Calculated Fermi velocity, lattice parameter a and density of states near the Fermi level of crystals of space group I4/mmm

Using optB86b-vdW as implemented in VASP 6.6.1, we computed the Fermi velocity, lattice parameter a and density of states near the Fermi level of 12 crystals of space group I4/mmm. The table below summarizes these values.

| crystal | mean Fermi velocity (×10⁵ m/s) | a (Å) | DOS within 0.2 eV of the Fermi level (states/eV per atom) |
|---|---|---|---|
| AgAu3 | 12.17 | 4.11 | 0.28 |
| Cu3Ag | 11.02 | 3.74 | 0.29 |
| WGe2 | 4.60 | 3.33 | 0.30 |
| ScAu2 | 5.73 | 3.53 | 0.36 |
| ScCu2 | 5.01 | 3.28 | 0.39 |
| ScAg2 | 5.11 | 3.53 | 0.40 |
| Hf2Ag | 4.63 | 3.19 | 0.42 |
| Hf2Cu | 3.94 | 3.15 | 0.50 |
| ReGe2 | 5.56 | 3.31 | 0.55 |
| Mn3Al | 2.51 | 3.77 | 0.99 |
| TaAl2Cu | 2.74 | 3.79 | 1.09 |
| AgPd3 | 2.35 | 3.92 | 1.41 |

Among these crystals, AgAu3 has the highest Fermi velocity at 12.17 ×10⁵ m/s, while AgPd3 has the lowest at 2.35 ×10⁵ m/s. The density of states near the Fermi level and the Fermi velocity largely run against each other, so a higher density of states near the Fermi level mostly comes with a lower Fermi velocity. The trend does not hold for ReGe2 and WGe2. Although the density of states near the Fermi level of ReGe2, 0.55 states/eV per atom, is higher than that of WGe2, 0.30 states/eV per atom, its Fermi velocity is higher, at 5.56 ×10⁵ m/s against 4.60 ×10⁵ m/s. The 5 crystals that contain silver have a mean Fermi velocity of 7.06 ×10⁵ m/s, while the others average 4.30 ×10⁵ m/s. Along ScCu2 5.01 ×10⁵ m/s, ScAg2 5.11 ×10⁵ m/s, ScAu2 5.73 ×10⁵ m/s, a series in which a single element moves down its group, the Fermi velocity increases step by step.